The following table summarises calculated band gaps for 11 crystals that contain lead, obtained with rVV10 in Quantum ESPRESSO. Structural relaxation had been carried out with r2SCAN before the properties were calculated. The mean atomic mass listed in the table is obtained from the formula, not from the calculations.

```
crystal       structure  mean atomic mass (u)  band gap (eV)
MoPb2O5            C2/m                 73.79           2.68
PbO2             rutile                 79.73           0.00
WPb2O5             C2/m                 84.78           2.83
PbSnS2             Amm2                 97.51           0.55
Ge3Sn2Pb3          P3m1                134.61           0.00
PtSiPb     half-Heusler                143.46           0.00
CdPbTe2             R3m                143.70           0.75
GeSnPb2           P-4m2                151.44           0.00
Pb2TeSe              Cm                155.24           0.60
Pb4Te3S            C2/m                155.46           0.61
Pb8Te6SeS           P-1                158.39           0.60
```

Averaged over the 3 crystals that contain oxygen, the band gap is 1.84 eV, compared with 0.39 eV for the others. Here the band gap varies without any evident dependence on the mean atomic mass.